Using PySCF with WC, the minimum direct gap, electron affinity and ionisation energy of 8 films that contain tellurium were calculated, and they are listed in the following table. All structures used here had first been relaxed with PBEsol.

| crystal | crystal structure | film | minimum direct gap (eV) | electron affinity (eV) | ionisation energy (eV) |
|---|---|---|---|---|---|
| SnTe(001) | rock salt | 9.4 Å | 0.22 | 4.0 | 4.2 |
| Pb5TeSe4(100) | C2/m | 12.6 Å | 0.60 | 4.0 | 4.6 |
| PbTe(001) | rock salt | 19.3 Å | 0.81 | 3.8 | 4.6 |
| GeSnTeSe(11-20) | R3m | 8.4 Å | 0.72 | 4.1 | 4.6 |
| AlCuTe2(110) | I-42d | 8.5 Å | 1.11 | 3.9 | 4.7 |
| Pb2TeS(11-20) | R-3m | 4.4 Å | 1.58 | 3.3 | 4.8 |
| Rh4SbAs3Te4(001) | – | 12 Å, Sb at the surface | 0.29 | 4.7 | 4.9 |
| CdPbTe2(11-20) | R-3m | 4.4 Å | 1.41 | 3.9 | 4.9 |

Among these crystals, the minimum direct gap is largest for Pb2TeS(11-20) (1.58 eV) and smallest for SnTe(001) (0.22 eV). Crystals with a larger electron affinity mostly have a smaller minimum direct gap. Compared with SnTe(001), GeSnTeSe(11-20) has a larger electron affinity (4.1 eV against 4.0 eV) but a larger minimum direct gap (0.72 eV against 0.22 eV), which runs against the trend. The 4 crystals that contain lead have a mean minimum direct gap of 1.10 eV, while the others have one of 0.58 eV.